For 19 crystals of space group P-3m1 the calculated formation energies are given below. The calculations used PBE and were run in GPAW 26.7.0. The mean atomic mass is not a calculated result. It follows directly from the formula.

| crystal | formation energy (eV/atom) | mean atomic mass (u) |
|---|---|---|
| YAl2Ge2 | -0.4186 | 57.63 |
| Pb3SeS2 | -0.5501 | 127.45 |
| Ba2AgAuBi2 | -0.7438 | 166.24 |
| VCo2Si6 | -0.3174 | 37.48 |
| SiCO4 | -1.3096 | 17.35 |
| GeSn | 0.1197 | 95.67 |
| Ge3Sn | 0.0499 | 84.15 |
| PtAs2 | -0.1773 | 114.97 |
| Al3RhIr2 | -0.9546 | 94.72 |
| NbV2B3 | -0.4491 | 37.87 |
| Li3YBi2 | -0.6954 | 87.95 |
| Cs2HfWCl6 | -1.3143 | 84.09 |
| AlInCu2Se4 | -0.3666 | 73.10 |
| ZnSn2Se3 | -0.3891 | 89.95 |
| Nb4AlGaC2 | -0.6041 | 61.54 |
| NiCuTe2 | -0.0990 | 94.36 |
| NbV2B2C | -0.4499 | 38.07 |
| PtTeSe | -0.3631 | 133.88 |
| Zr3HfN4 | -1.7006 | 63.52 |

Mean atomic mass and formation energy do not appear to be connected in any clear way here. A pair close in mean atomic mass but not in formation energy is GeSn and Al3RhIr2: mean atomic mass 95.67 u and 94.72 u, formation energy 0.1197 eV/atom and -0.9546 eV/atom. For the 3 entries that contain tin, the mean formation energy is -0.0732 eV/atom. The remaining entries give -0.6571 eV/atom.